# Films that contain chlorine and their ionisation energy, band gap and electron affinity

Listed here are 11 films that contain chlorine with their ionisation energy, band gap and electron affinity, each obtained from an HSE06 calculation in VASP. As input, the calculations used structures previously relaxed with PBE.

| crystal | crystal structure | film | ionisation energy (eV) | band gap (eV) | electron affinity (eV) |
|---|---|---|---|---|---|
| CsCl(001) | rock salt | 7.1 Å | 6.71 | 5.72 | 0.99 |
| K4NaCl5(100) | C2/m | 12.8 Å | 5.79 | 4.72 | 1.07 |
| KCl(110) | rock salt | 20.3 Å | 6.77 | 5.56 | 1.20 |
| CsRbICl(11-20) | R3m | 7.7 Å | 5.76 | 4.27 | 1.49 |
| Li2ICl(11-20) | R-3m | 4.0 Å | 7.21 | 5.36 | 1.85 |
| Pb2ClOF(110) | Cmme | 5.3 Å | 6.17 | 4.05 | 2.12 |
| Cs2CdCl4(100) | I4/mmm | 8.1 Å | 6.74 | 4.36 | 2.38 |
| Li4AgCl5(100) | I4/mmm | 7.5 Å | 7.31 | 4.61 | 2.70 |
| Cs2TeCl6(111) | Fm-3m | 12.5 Å | 6.75 | 3.67 | 3.08 |
| Sn2SbCl(11-20) | R-3m | 4.5 Å | 4.69 | 0.95 | 3.74 |
| AgCl(001) | rock salt | 16.8 Å | 6.57 | 2.54 | 4.04 |

Among these crystals, CsCl(001) has the largest band gap (5.72 eV) and Sn2SbCl(11-20) the smallest (0.95 eV). Where the electron affinity is larger, the band gap is usually smaller. The trend does not hold for Li4AgCl5(100) and CsRbICl(11-20). Although Li4AgCl5(100) has the larger electron affinity (2.70 eV against 1.49 eV), its band gap is larger: 4.61 eV against 4.27 eV.